Calculated density and lattice parameter a of crystals of space group P3_121 that contain oxygen

These are my PET-MAD-S 1.6 results from UPET for 6 crystals of space group P3_121 that contain oxygen, listing the density and lattice parameter a of each.

| crystal | density (g/cm³) | a (Å) |
|---|---|---|
| SnO2 | 5.0 | 5.26 |
| GeO2 | 4.2 | 5.00 |
| GaAsO4 | 4.2 | 5.00 |
| AlSbO4 | 3.8 | 5.22 |
| SiO2 | 2.6 | 4.92 |
| TiO2 | 2.2 | 5.72 |

TiO2 has the largest lattice parameter a in the table at 5.72 Å, and SiO2 has the smallest lattice parameter a at 4.92 Å. I can't see any clear relation between the lattice parameter a and the density in this table. In the series SiO2 4.92 Å, GeO2 5.00 Å, SnO2 5.26 Å, where only one element changes down a group, the lattice parameter a increases each time.